### Table of density of states near the Fermi level, density and lattice parameter a for crystals with the bcc structure

For 8 crystals with the bcc structure, the density of states near the Fermi level, density and lattice parameter a were computed with PBE using CP2K, and the results are given in the table.

| crystal | DOS within 0.2 eV of the Fermi level (states/eV per atom) | density (g/cm³) | a (Å) |
|---|---|---|---|
| La | 2.75 | 5.884 | 4.28 |
| V | 1.80 | 6.246 | 3.00 |
| Ca | 1.54 | 1.577 | 4.39 |
| Ba | 1.28 | 3.591 | 5.03 |
| Sr | 1.23 | 2.675 | 4.77 |
| Bi | 0.65 | 10.917 | 3.99 |
| Cu | 0.31 | 8.617 | 2.90 |
| Ag | 0.29 | 9.833 | 3.32 |

Across the table, the lattice parameter a is usually smaller where the density is higher. Against this tendency, the lattice parameter a of Ba is larger than that of Ca, 5.03 Å as opposed to 4.39 Å, even though Ba has the higher density of the two (3.591 g/cm³ as opposed to 1.577 g/cm³). Values of the lattice parameter a extend from 5.03 Å in the case of Ba to 2.90 Å in the case of Cu.